Mean nearest-neighbour distance, refractive index and band gap in crystals of two elements, calculated values

Each row gives one of 14 crystals of two elements, with the mean nearest-neighbour distance, refractive index and band gap calculated with r2SCAN+D3(BJ) in the unnamed code.

```
crystal,mean nearest-neighbour distance (Å),long-wavelength refractive index,band gap (eV)
CO2 (P6_222),1.3826,1.776,7.120
BeO (P4_2/mnm),1.6089,1.696,8.185
TiO2 (Fd-3m),1.8046,1.727,3.805
Ge3N4 (P6_3/m),1.8297,2.179,2.747
GeO2 (rutile),1.8746,1.996,2.602
AlN (wurtzite),1.8820,2.046,4.963
Li2O (antifluorite),1.9603,1.653,5.831
SnO2 (Pbcn),2.0299,2.045,2.154
BAs (zinc blende),2.0630,3.046,1.364
ZrO2 (P4_2/mnm),2.0988,2.161,4.149
BeSe (zinc blende),2.2225,2.365,3.088
GaP (wurtzite),2.3474,3.022,1.767
CdS (P6_3mc),2.5320,2.337,1.606
Mg3P2 (Pn-3m),2.5790,2.628,1.385
```

The band gap mostly falls as the refractive index rises across the table. Compared with GeO2, ZrO2 has the higher refractive index (2.161 against 1.996) and still the larger band gap (4.149 eV against 2.602 eV). Likewise, BeSe does not follow the tendency relative to SnO2. Its refractive index is higher (2.365 against 2.045), and its band gap is nevertheless larger (3.088 eV against 2.154 eV). The 7 crystals that contain oxygen have a mean refractive index of 1.865. The others average 2.518.